Consider the following 10 crystals that contain sodium. Their bulk modulus, mean nearest-neighbour distance and Poisson's ratio were calculated using UPET 0.3.1 at the PET-MAD-S 1.6 level, and the results are given in the table.

| crystal | structure | bulk modulus (GPa) | mean nearest-neighbour distance (Å) | Poisson's ratio |
|---|---|---|---|---|
| Cs2NaLaCl6 | Fm-3m | 20 | 2.96 | 0.2758 |
| NaSnSb | P6_3mc | 27 | 3.02 | 0.2715 |
| KNa3Ga6 | I4mm | 31 | 2.78 | 0.2926 |
| NaIn2 | P6_3/mmc | 32 | 3.03 | 0.2470 |
| NaGaS2 | I-42d | 36 | 2.40 | 0.3677 |
| NaAgCl2 | P4/mmm | 39 | 2.79 | 0.3503 |
| NaAuAs | P6_3/mmc | 43 | 2.76 | 0.3599 |
| NaLuSeS | I4_1md | 54 | 2.72 | 0.2070 |
| NaBeAs | half-Heusler | 62 | 2.52 | 0.2950 |
| Na2TiMoO6 | P4/mmm | 175 | 2.02 | 0.2551 |

The mean nearest-neighbour distance and the bulk modulus broadly move in opposite directions: the crystals with a larger mean nearest-neighbour distance are, for the most part, those with a lower bulk modulus. Compare NaIn2 with Cs2NaLaCl6: NaIn2 has the larger mean nearest-neighbour distance, 3.03 Å as against 2.96 Å, and yet its bulk modulus (32 GPa) is higher than that of Cs2NaLaCl6 (20 GPa). The bulk modulus is highest for Na2TiMoO6 (175 GPa) and lowest for Cs2NaLaCl6 (20 GPa).